### Computed Poisson's ratio, elastic constant C11 and elastic constant C12 of crystals that contain carbon

This table records the calculated Poisson's ratio, elastic constant C11 and elastic constant C12 for 12 crystals that contain carbon. All calculations were done with PBE in Quantum ESPRESSO.

```
crystal	structure	Poisson's ratio	C11 (GPa)	C12 (GPa)
La3InC	Pm-3m	0.2319	106.30	30.8
ZrSiC2	P3m1	0.4019	271.41	90.4
MgNi3C	Pm-3m	0.3526	320.36	108.9
SnC7	P-43m	0.2034	504.54	146.1
LiAlC	P6_3/mmc	0.2278	262.01	145.2
ZrRu3C	Pm-3m	0.2455	514.52	134.7
Nb3CN2	P-6m2	0.2440	528.56	196.1
Si5SnC6	P3m1	0.1816	416.76	95.7
Ru3GaC	Pm-3m	0.2846	490.22	126.2
Ni3PbC	Pm-3m	0.3870	246.85	118.2
La3AlC	Pm-3m	0.2438	106.05	32.0
TiC	rock salt	0.2100	513.27	120.4
```

The elastic constant C12 did not follow the Poisson's ratio in any clear way across these crystals. With a Poisson's ratio of 0.2455 for ZrRu3C and 0.2438 for La3AlC, the two crystals were close in Poisson's ratio, yet their elastic constant C12 came out clearly apart, at 134.7 GPa and 32.0 GPa.